### Calculated gap between filled and empty levels and defect formation energy of point defects in crystals that contain magnesium

The table collects the calculated gap between filled and empty levels and defect formation energy of 9 point defects in crystals that contain magnesium, obtained with PBEsol as implemented in the unnamed code.

| crystal | crystal structure | defect | gap between filled and empty levels (eV) | defect formation energy (eV) |
|---|---|---|---|---|
| MgTa2O6 | Pmn2_1 | Mg vacancy, cell of 35 atoms | 0.00 | 8.11 |
| MgCdI4 | – | I vacancy (next to 2 Cd and 1 Mg), sheet, cell of 35 atoms | 0.00 | 2.74 |
| Ba3MgTaNbO9 | P3m1 | Ba vacancy (site 1 of 3), cell of 29 atoms | 0.00 | 9.33 |
| MgZn6Te7 | R3m | Te-on-Zn antisite (site 6 of 6), cell of 42 atoms | 0.67 | 2.52 |
| MgZn2CdS4 | P3m1 | S interstitial, +1.5% biaxial strain in the (0001) plane, cell of 33 atoms | 1.13 | 1.49 |
| MgZnCd2S4 | Pm | S interstitial, −1.2% biaxial strain in the (001) plane, cell of 33 atoms | 1.61 | 0.88 |
| MgZnO2 | P3m1 | Mg-on-Zn antisite, cell of 36 atoms | 1.88 | -2.37 |
| Mg2SeS | R3m | Se-on-S antisite (site 2 of 2), cell of 32 atoms | 2.67 | 0.40 |
| Mg2ZnO3 | P-3m1 | Mg-on-Zn antisite, cell of 48 atoms | 3.08 | -2.85 |

An inverse relation between gap between filled and empty levels and defect formation energy is seen: the crystals with a larger gap between filled and empty levels mostly show a lower defect formation energy. One deviation is seen for the Se-on-S antisite in Mg2SeS compared with the Mg-on-Zn antisite in MgZnO2: the gap between filled and empty levels is larger for the Se-on-S antisite in Mg2SeS (2.67 eV) than for the Mg-on-Zn antisite in MgZnO2 (1.88 eV), whereas the defect formation energy of the Se-on-S antisite in Mg2SeS (0.40 eV) is higher than that of the Mg-on-Zn antisite in MgZnO2 (-2.37 eV). The energies reported are those of neutral defects, for which atoms are exchanged with the pure elements.